# Values of ionisation energy, band gap and electron affinity in films with (010) faces

The following table gives calculated ionisation energy, band gap and electron affinity for 10 films with (010) faces. The calculations used HSEsol as implemented in VASP. The calculations start from structures that had already been relaxed with r2SCAN.

```json
[
  {"crystal": "ZrTiO4(010)", "crystal structure": "P2_1/m", "film": "7.7 Å", "ionisation energy (eV)": 8.50, "band gap (eV)": 5.369, "electron affinity (eV)": 3.13},
  {"crystal": "MgV2O6(010)", "crystal structure": "C2/m", "film": "3.5 Å", "ionisation energy (eV)": 8.63, "band gap (eV)": 4.110, "electron affinity (eV)": 4.52},
  {"crystal": "Li2TiO3(010)", "crystal structure": "C2/c", "film": "12.8 Å", "ionisation energy (eV)": 7.41, "band gap (eV)": 3.373, "electron affinity (eV)": 4.03},
  {"crystal": "TiGeO4(010)", "crystal structure": "Cmmm", "film": "9.8 Å", "ionisation energy (eV)": 8.61, "band gap (eV)": 2.257, "electron affinity (eV)": 6.35},
  {"crystal": "BaAg2SnS4(010)", "crystal structure": "I222", "film": "10.7 Å", "ionisation energy (eV)": 6.08, "band gap (eV)": 2.196, "electron affinity (eV)": 3.89},
  {"crystal": "Cd2Hg3Te3Se2(010)", "crystal structure": "Cm", "film": "6.9 Å", "ionisation energy (eV)": 5.72, "band gap (eV)": 1.663, "electron affinity (eV)": 4.06},
  {"crystal": "Cd2Pb3Se5(010)", "crystal structure": "C2/m", "film": "12.0 Å", "ionisation energy (eV)": 5.17, "band gap (eV)": 1.637, "electron affinity (eV)": 3.53},
  {"crystal": "InCuSeS(010)", "crystal structure": "Cc", "film": "11.9 Å", "ionisation energy (eV)": 5.77, "band gap (eV)": 1.451, "electron affinity (eV)": 4.32},
  {"crystal": "Cu2GeS3(010)", "crystal structure": "Cc", "film": "5.6 Å", "ionisation energy (eV)": 5.95, "band gap (eV)": 0.716, "electron affinity (eV)": 5.24},
  {"crystal": "B3SbAs2(010)", "crystal structure": "Imm2", "film": "20.9 Å", "ionisation energy (eV)": 5.18, "band gap (eV)": 0.617, "electron affinity (eV)": 4.57}
]
```

The band gap and the ionisation energy tend to rise together in this table. Take Cd2Hg3Te3Se2(010) and Cu2GeS3(010). The band gap of Cd2Hg3Te3Se2(010) is larger, 1.663 eV against 0.716 eV, but its ionisation energy, 5.72 eV, is lower than that of Cu2GeS3(010), 5.95 eV. Among the crystals listed, MgV2O6(010) has the highest ionisation energy, at 8.63 eV, and Cd2Pb3Se5(010) the lowest ionisation energy, at 5.17 eV. The mean ionisation energy is 8.29 eV for the 4 crystals that contain oxygen and 5.64 eV for all other crystals in the table.